# Computed density of states near the Fermi level and distance to the site's neighbours of selected point defects in crystals that contain lithium

Calculated values of density of states near the Fermi level and distance to the site's neighbours are given below for 11 point defects in crystals that contain lithium. All were obtained with PBE in Quantum ESPRESSO.

```
crystal   crystal structure                      defect  DOS within 0.4 eV of the Fermi level (states/eV per atom)  mean distance to neighbours (Å)
LiCuAu                 Imma                    12.5% Al                                                       0.33                            3.068
LiCrRu2             Heusler  Ir-doped, cell of 32 atoms                                                       0.77                            2.535
Li2AuGe               F-43m  Ag-doped, cell of 32 atoms                                                       0.25                            2.718
LiIn2Ru             Heusler  Pb-doped, cell of 32 atoms                                                       0.51                            2.835
NaLiPt4               F-43m  Ag-doped, cell of 24 atoms                                                       0.43                            3.108
NaLiGaH2               I4mm  Si-doped, cell of 25 atoms                                                       0.11                            1.598
LiOsO3                 R-3c  Bi-doped, cell of 40 atoms                                                       0.55                            2.235
Li2CuP             P6_3/mmc  Pb-doped, cell of 32 atoms                                                       0.12                            2.913
NaLiHg                P-6m2  Cu-doped, cell of 36 atoms                                                       0.46                            2.718
LiBC5                  Amm2                      25% Ni                                                       0.11                            2.381
Li2AlPd               F-43m  Hg-doped, cell of 32 atoms                                                       0.38                            2.743
```

No clear relation between the density of states near the Fermi level and the distance to the site's neighbours is found in this table.